**Bulk modulus, Young's modulus and volume per atom for a set of crystals that contain aluminium**

The table lists the bulk modulus, Young's modulus and volume per atom of 20 crystals that contain aluminium, calculated with PBE in VASP. The mean atomic mass listed in the table is obtained from the formula and does not depend on the calculations.

| crystal | mean atomic mass (u) | bulk modulus (GPa) | Young's modulus (GPa) | volume per atom (Å³) |
|---|---|---|---|---|
| AlIn3As4 (P-43m) | 84 | 46 | 61 | 27.94 |
| Al3Ga2Sb3As2 (Cm) | 74 | 53 | 80 | 27.44 |
| Al4Sb3As (P3m1) | 69 | 52 | 75 | 28.53 |
| Al2InAs3 (Cmc2_1) | 66 | 61 | 85 | 25.31 |
| Al2SbP (Cm) | 52 | 63 | 92 | 25.10 |
| Al6SbAs4P (Cm) | 51 | 66 | 97 | 24.07 |
| AlGaAsP (I2_12_12_1) | 51 | 72 | 111 | 22.20 |
| Al4Ni3Rh (Im-3m) | 48 | 167 | 155 | 12.57 |
| Al4As3P (Cm) | 45 | 71 | 104 | 22.83 |
| ScAlIn2N4 (Pmmm) | 45 | 187 | 273 | 11.65 |
| Al3As2P (Cc) | 44 | 72 | 106 | 22.59 |
| Al6Cd4SO12 (I-43m) | 36 | 98 | 91 | 15.55 |
| AlGaPN (P222_1) | 35 | 111 | 162 | 15.53 |
| Y2Sc3AlN6 (Pmmm) | 35 | 182 | 187 | 12.29 |
| AlGa2N3 (I-4m2) | 35 | 179 | 270 | 11.38 |
| Sc2AlGaN4 (P-1) | 30 | 201 | 324 | 10.43 |
| YAl3N4 (Cmmm) | 28 | 209 | 337 | 10.13 |
| Ca4Al6SO12 (I-43m) | 24 | 89 | 83 | 16.36 |
| Li3Al2GaO6 (C2/m) | 20 | 136 | 218 | 8.58 |
| LiAlC (P6_3/mmc) | 15 | 72 | 118 | 12.09 |

Volume per atom and Young's modulus are negatively correlated in this set: crystals whose volume per atom is larger mostly have a lower Young's modulus. This does not apply to every pair. Al6SbAs4P has a larger volume per atom than Ca4Al6SO12 (24.07 Å³ and 16.36 Å³) and nevertheless a higher Young's modulus (97 GPa and 83 GPa). With 337 GPa, YAl3N4 has the highest Young's modulus of all entries, whereas the Young's modulus of AlIn3As4, 61 GPa, is the lowest. The mean Young's modulus is 259 GPa for the 6 crystals that contain nitrogen and 105 GPa for all other crystals in the table.